This table collects calculated band gap, static permittivity, minimum optical phonon frequency and mean nearest-neighbour distance for 12 crystals that contain oxygen. The method throughout is PBEsol, and the program is VASP.

| crystal | band gap (eV) | static relative permittivity | min. optical phonon at Γ (cm⁻¹) | mean nearest-neighbour distance (Å) |
|---|---|---|---|---|
| Sr2HfTiO6 (I4/m) | 2.72 | 57 | -26.49 | 2.098 |
| ScGa2InO6 (P-3m1) | 2.13 | 18 | 95.74 | 1.980 |
| HfSi2SnO8 (Cmmm) | 2.78 | 16 | 89.25 | 1.842 |
| LaSO (Cmce) | 1.37 | 16 | 67.97 | 2.280 |
| YGaO3 (P3m1) | 1.36 | 15 | 101.64 | 1.998 |
| Ca2MgO3 (P-3m1) | 3.92 | 14 | 163.88 | 2.279 |
| Sr2PbO4 (Pbam) | 1.47 | 14 | 69.07 | 2.285 |
| ScAlCu2O4 (P2/m) | 2.02 | 12 | 56.09 | 1.871 |
| AlGaCu2O4 (P-3m1) | 1.37 | 10 | 60.94 | 1.875 |
| NaLiAl2O4 (C222_1) | 4.06 | 6 | 90.51 | 1.850 |
| CdSO4 (I-4) | 3.65 | 5 | 69.65 | 1.601 |
| BeMoO4 (F-43m) | 4.01 | 4 | 27.36 | 1.640 |

Of the crystals listed, Ca2MgO3 has the highest minimum optical phonon frequency, at 163.88 cm⁻¹, and Sr2HfTiO6 has the lowest minimum optical phonon frequency, at -26.49 cm⁻¹. Knowing the minimum optical phonon frequency of a crystal here tells one little about its static permittivity.

When checking the phonon frequencies below, look first for negative entries. Each of them marks an imaginary frequency, which means the structure is not stable in the form listed.